**Computed maximum atomic spin moment and maximum gap near the Fermi level for point defects in crystals that contain barium**

Listed below are 10 point defects in crystals that contain barium with their maximum atomic spin moment and maximum gap near the Fermi level, each worked out in the unnamed plane-wave code with r2SCAN. The structures used here come from an earlier relaxation with PBE.

| crystal | crystal structure | defect | max. spin moment of an atom (μB) | max. gap near the Fermi level (eV) |
|---|---|---|---|---|
| KBa3Ru2O9 | P6_3/mmc | O interstitial, cell of 31 atoms | 1.319 | 0.309 |
| Ba2SrHf3O9 | Cmmm | N-doped, cell of 30 atoms | 0.650 | 2.101 |
| BaTiO3 | Cmm2 | Ti vacancy, +2.4% biaxial strain in the (110) plane, cell of 29 atoms | 0.532 | 2.164 |
| Ba2NaCu2AgO4 | P-1 | Pd-doped, cell of 30 atoms | 0.513 | 1.469 |
| Ba2SrTi3O9 | P4mm | Ti vacancy (site 1 of 3), cell of 29 atoms | 0.504 | 1.842 |
| Ba4Ti2PtO10 | Cmce | Nb-doped, cell of 34 atoms | 0.420 | 1.159 |
| Ba3HfTi2O9 | Pmm2 | Ba vacancy (site 2 of 2), cell of 29 atoms | 0.408 | 2.299 |
| BaSrCa2N2Cl2 | R3m | Se-doped, cell of 32 atoms | 0.299 | 2.128 |
| BaBe3O4 | P-62c | Be vacancy (4-fold site), cell of 63 atoms | 0.260 | 4.527 |
| Ba2TiSnO6 | Amm2 | Ba vacancy, cell of 29 atoms | 0.185 | 2.311 |

- Of all the crystals in the table, the Be vacancy in BaBe3O4 has the largest maximum gap near the Fermi level at 4.527 eV, while the O interstitial in KBa3Ru2O9 has the smallest maximum gap near the Fermi level at 0.309 eV.
- The maximum gap near the Fermi level and the maximum atomic spin moment mostly pull in opposite directions here: a larger maximum gap near the Fermi level usually comes with a smaller maximum atomic spin moment.
- Not all crystals follow this pattern. The maximum gap near the Fermi level is larger for N-doped Ba2SrHf3O9 (2.101 eV) than for Nb-doped Ba4Ti2PtO10 (1.159 eV), whereas the maximum atomic spin moment of N-doped Ba2SrHf3O9 (0.650 μB) is larger than that of Nb-doped Ba4Ti2PtO10 (0.420 μB).
- The Ti vacancy in BaTiO3 is a further exception. Its maximum gap near the Fermi level is larger than that of the Ti vacancy in Ba2SrTi3O9 (2.164 eV against 1.842 eV), yet its maximum atomic spin moment is larger than that of the Ti vacancy in Ba2SrTi3O9 (0.532 μB against 0.504 μB).